For 8 crystals of space group P4mm, we calculated the elastic constant C12 and Young's modulus with PET-MAD-S 1.6, using UPET. The results are collected in the table below. The mean atomic mass is listed for reference and follows from the formula, not from any calculation.

| crystal | mean atomic mass (u) | C12 (GPa) | Young's modulus (GPa) |
|---|---|---|---|
| Rb2Na2PBr | 55 | 0.02 | 23.4 |
| Na2Mg2CS | 23 | 1.18 | 67.8 |
| CsTlBrF | 109 | 11.21 | 12.4 |
| BaSrCu2S2F2 | 57 | 36.26 | 80.5 |
| LaYPt4Si4 | 112 | 73.10 | 111.5 |
| Ag3Au2Pd3 | 130 | 100.28 | 98.9 |
| Au3PtIr2 | 195 | 127.04 | 130.9 |
| TiNbPtRu | 109 | 136.42 | 154.5 |

At the top of the range in elastic constant C12 sits TiNbPtRu with 136.42 GPa, and at the bottom Rb2Na2PBr with 0.02 GPa. As a rule, the Young's modulus tends to be higher where the elastic constant C12 is higher. Against the tendency, the Young's modulus of CsTlBrF is lower than that of Rb2Na2PBr (12.4 GPa against 23.4 GPa), even though CsTlBrF has the higher elastic constant C12 (11.21 GPa against 0.02 GPa). Averaged over the 3 crystals that contain platinum, the elastic constant C12 is 112.19 GPa. For the rest it is 29.79 GPa.